A table of density, mean nearest-neighbour distance and Young's modulus for crystals that contain silicon

For 11 crystals that contain silicon, the density, mean nearest-neighbour distance and Young's modulus were calculated with PET-MAD-S 1.6+D3(BJ). The calculations were done in UPET 0.3.1. The table shows the results.

| crystal | density (g/cm³) | mean nearest-neighbour distance (Å) | Young's modulus (GPa) |
|---|---|---|---|
| SiGeSn2O8 (Cmmm) | 6.325 | 1.8553 | 328.43 |
| Al2SiO5 (P-1) | 3.696 | 1.7144 | 318.59 |
| La6Ag2SiGeS14 (P3) | 4.891 | 2.4727 | 80.50 |
| Ti3Pt3SiGe2 (C222_1) | 9.773 | 2.5320 | 181.77 |
| Al2SiO5 (C2/c) | 4.018 | 1.7752 | 387.06 |
| Hf3Si3N8 (R-3m) | 8.197 | 1.9591 | 233.32 |
| SiGe5N8 (F-43m) | 6.288 | 1.8712 | 458.07 |
| SiGe2Pb3C6 (P31m) | 8.164 | 2.0006 | 202.62 |
| Al2SiO5 (Cmcm) | 3.679 | 1.7706 | 329.10 |
| SiGe4SnN8 (Pm) | 5.225 | 1.8150 | 192.67 |
| SiSe2 (CdI2 type) | 4.827 | 2.4590 | 62.85 |

The mean nearest-neighbour distance and the Young's modulus seem to move in opposite directions. There may be exceptions to this. Comparing SiGe5N8 and Al2SiO5 (P-1) shows an exception. The mean nearest-neighbour distance is larger for SiGe5N8 (1.8712 Å) than for Al2SiO5 (P-1) (1.7144 Å). The Young's modulus, however, is higher for SiGe5N8 (458.07 GPa) than for Al2SiO5 (P-1) (318.59 GPa).

The tendency also fails for Ti3Pt3SiGe2 and SiSe2. Ti3Pt3SiGe2 has a mean nearest-neighbour distance of 2.5320 Å, while SiSe2 has 2.4590 Å. So Ti3Pt3SiGe2 has the larger mean nearest-neighbour distance. Its Young's modulus is higher, though, with 181.77 GPa against 62.85 GPa for SiSe2. A mean Young's modulus of 340.80 GPa is found for the 4 crystals that contain oxygen. The remaining crystals give a mean of 201.69 GPa.